Using SCAN as implemented in VASP 6.6.1, we obtain the minimum direct gaps of 7 crystals that contain fluorine, shown in the table. The structures come from a prior relaxation with PBE. The mean atomic mass is fixed by the formula and needs no calculation.

```
crystal              minimum direct gap (eV)  mean atomic mass (u)
Li4PdPtF12 (R-3m)                       2.18                  31.0
NaYF4 (R-3m)                            7.36                  31.3
PdPtF8 (C2)                             0.98                  45.3
CsKF2 (P4/mmm)                          5.67                  52.5
LaOF (half-Heusler)                     5.38                  58.0
TaO2F (P4_2/mmc)                        2.82                  58.0
CsLaNF (R3m)                            1.71                  76.2
```

NaYF4 has the largest minimum direct gap in the table (7.36 eV), and PdPtF8 has the smallest minimum direct gap (0.98 eV). Across the table, the mean atomic mass does not follow the minimum direct gap in any clear way.